# Bulk modulus, lattice parameter c, longitudinal speed of sound and density of crystals with the wurtzite structure

Each of the 8 crystals with the wurtzite structure in this table has its bulk modulus, lattice parameter c, longitudinal speed of sound and density from an RPBE calculation run in SIESTA 5.4.2.

```
crystal,bulk modulus (GPa),c (Å),longitudinal speed of sound (km/s),density (g/cm³)
GaP,71,6.4854,5.93,3.8
GaAs,56,6.7883,4.74,4.8
CdTe,34,7.7046,3.08,5.3
ZnTe,44,7.2083,3.72,5.2
HgTe,42,7.6229,2.85,7.4
GaN,151,5.2999,6.97,5.7
HfN,180,5.7043,4.77,10.6
MgTe,32,7.5900,3.71,3.5
```

Where the lattice parameter c is larger, the longitudinal speed of sound is usually lower. One pair that goes against it is GaP and HfN. Although GaP has the larger lattice parameter c, 6.4854 Å compared with 5.7043 Å, its longitudinal speed of sound of 5.93 km/s is higher than the 4.77 km/s of HfN. Of all the crystals listed, GaN has the highest longitudinal speed of sound (6.97 km/s) and HgTe the lowest longitudinal speed of sound (2.85 km/s). Averaged over the 4 crystals that contain tellurium, the longitudinal speed of sound comes to 3.34 km/s. For the others it is 5.60 km/s. Down a group, the longitudinal speed of sound declines at each step in this series: GaN 6.97 km/s, GaP 5.93 km/s, GaAs 4.74 km/s.

Densities from RPBE are usually slightly too low, because the calculated volumes are slightly larger than measured.